### Crystals that contain oxygen and their maximum atomic spin moment and band gap on the k-point mesh

Listed here are 12 crystals that contain oxygen with their maximum atomic spin moment and band gap on the k-point mesh. The values come from calculations with r2SCAN, run in VASP. The crystal structures had been relaxed with PBE+U before these calculations. A gap below 0.1 eV counts as zero.

```
crystal       structure  max. spin moment of an atom (μB)  gap on the k-point mesh (eV)
MnSbPO5            C2/m                              4.61                           3.1
Ca7MnIr2O12         R32                              4.36                           0.0
LiMn4TlO10           Pm                              3.62                           0.1
Ba4In2Fe2O9        Fmmm                              3.47                           1.6
La4CrCuO8        P4/mmm                              3.46                           0.0
Cr2InSbO6            R3                              2.91                           1.1
MnZn2P2O9          I4cm                              2.60                           0.1
SrMnTlO4     P2_12_12_1                              1.73                           1.5
La2CoNiO6           R-3                              1.50                           0.7
MgV2O5             Cmcm                              1.04                           1.4
BaSrV3O9             Cc                              1.00                           0.8
RbBa2V3O10       P4/mmm                              0.00                           0.3
```

No clear relation between band gap on the k-point mesh and maximum atomic spin moment appears in this table.